**Films with (110) faces: net spin moment per atom and work function**

Below are the net spin moment per atom and work function of 8 films with (110) faces, all calculated in VASP 6.6.1 at the PBEsol+SOC level. All structures had been relaxed with PBEsol first.

```
crystal                crystal structure                     film  net moment per atom (μB)  work function (eV)
Mn2Fe5Si7(110)                         –  14 Å, Mn at the surface                       0.2               4.855
Mn2PdPt(110)                        Pmmm                    4.4 Å                       2.3               4.571
Fe(110)                              bcc                    5.9 Å                       2.5               5.030
Al13Co6Ni3Ag2Ir6(110)                  –   8 Å, Ag at the surface                       0.1               4.488
CoNi(110)                         P4/mmm                    5.1 Å                       1.3               4.910
MnAlCo2(110)                     Heusler                    6.0 Å                       1.1               4.771
Mn2GaCo(110)                       F-43m                    4.0 Å                       2.1               4.308
FeNi(110)                         P4/mmm                    5.2 Å                       1.7               4.760
```

The net spin moment per atom is largest for Fe(110), at 2.5 μB, and smallest for Al13Co6Ni3Ag2Ir6(110), at 0.1 μB. Here net spin moment per atom and work function vary without a clear connection.